## Computed densities of states near the Fermi level across crystals that contain cobalt

For 9 crystals that contain cobalt, we calculated the densities of states near the Fermi level using MS2 as implemented in VASP 6.6.1, and the results are collected here. The crystal structures were relaxed beforehand with PBEsol. We list the mean atomic mass for reference. It follows from the formula.

```
crystal,structure,DOS within 0.2 eV of the Fermi level (states/eV per atom),mean atomic mass (u)
CoNiRuSi6,Imm2,0.32,43
Co2RuSi6,P-3m1,0.34,43
CoCu5,C2/m,0.35,63
Co2NiMo2Si4,P3m1,0.47,53
Fe5Co4Pt,P4/mmm,0.55,71
MnFeCo6,P4/mmm,0.77,58
CeCo2Si2,I4/mmm,0.81,63
Fe3CoPd2,P3m1,0.89,73
CoPd5,C2/m,1.10,99
```

Crystals with a higher density of states near the Fermi level tend to have a higher mean atomic mass as well. An exception appears for MnFeCo6 and CoCu5, where MnFeCo6 has the higher density of states near the Fermi level (0.77 states/eV per atom against 0.35 states/eV per atom) but a lower mean atomic mass (58 u against 63 u). The density of states near the Fermi level is highest for CoPd5 (1.10 states/eV per atom) and lowest for CoNiRuSi6 (0.32 states/eV per atom). The mean density of states near the Fermi level comes to 0.48 states/eV per atom across the 4 crystals that contain silicon, and to 0.73 states/eV per atom across the others.